We computed the shear modulus and effective hole mass of 11 crystals of space group Cmm2 at the r2SCAN level in the unnamed plane-wave code, and the table gathers the values.

| crystal | shear modulus (GPa) | hole mass (mₑ) |
|---|---|---|
| Ga2In2SbP3 | 37.71 | 0.1 |
| MgCd3Se2S2 | 16.72 | 0.4 |
| NbAu3Se2S2 | 18.53 | 0.5 |
| BaZrAg2Te4 | 9.95 | 0.6 |
| SrZrAg2S4 | 25.28 | 0.8 |
| SiGeSn2O8 | 129.36 | 1.5 |
| Mg2BiSb3O12 | 96.34 | 1.6 |
| HfSiGeSnO8 | 129.72 | 1.6 |
| Mg2TaSb3O12 | 104.75 | 1.6 |
| Mg2Bi3SbO12 | 77.61 | 1.6 |
| Mg2Sb3AsO12 | 112.98 | 1.8 |

Crystals with a higher shear modulus mostly show a larger effective hole mass too, although not every pair need follow this. One departure concerns Ga2In2SbP3 and BaZrAg2Te4. With 37.71 GPa, Ga2In2SbP3 has a higher shear modulus than BaZrAg2Te4 with 9.95 GPa, but its effective hole mass is smaller: 0.1 mₑ compared with 0.6 mₑ. The tendency also fails for SiGeSn2O8 compared with Mg2BiSb3O12. The shear modulus of SiGeSn2O8 is higher (129.36 GPa against 96.34 GPa), and yet its effective hole mass is smaller than that of Mg2BiSb3O12 (1.5 mₑ against 1.6 mₑ). Of the crystals listed, 6 contain oxygen. Their shear modulus averages 108.46 GPa, against 21.64 GPa for the remaining ones.